For 6 crystals of space group P3m1, the elastic constant C13, elastic constant C12, density of states near the Fermi level and elastic constant C33 were calculated with PBEsol. The program used was SIESTA. The table below shows the results.

| crystal | C13 (GPa) | C12 (GPa) | DOS within 0.2 eV of the Fermi level (states/eV per atom) | C33 (GPa) |
|---|---|---|---|---|
| CuHgO2 | 134.1 | 109.34 | 0.79 | 267.00 |
| AlCuAg | 80.0 | 103.78 | 0.30 | 237.32 |
| Si5Pb | 38.6 | 50.51 | 0.16 | 141.03 |
| GaBSbAs | 35.9 | 57.43 | 0.38 | 102.86 |
| InB2As3 | 35.4 | 43.54 | 0.31 | 27.96 |
| In2SbP | 28.7 | 38.51 | 0.05 | 103.21 |

In general, the density of states near the Fermi level is higher where the elastic constant C12 is higher, although there are exceptions. The tendency does not hold for AlCuAg and GaBSbAs. For AlCuAg, the elastic constant C12 is 103.78 GPa and the density of states near the Fermi level is 0.30 states/eV per atom. For GaBSbAs, they are 57.43 GPa and 0.38 states/eV per atom. So AlCuAg has the higher elastic constant C12 but the lower density of states near the Fermi level. CuHgO2 has the highest density of states near the Fermi level, 0.79 states/eV per atom. In2SbP has the lowest, 0.05 states/eV per atom.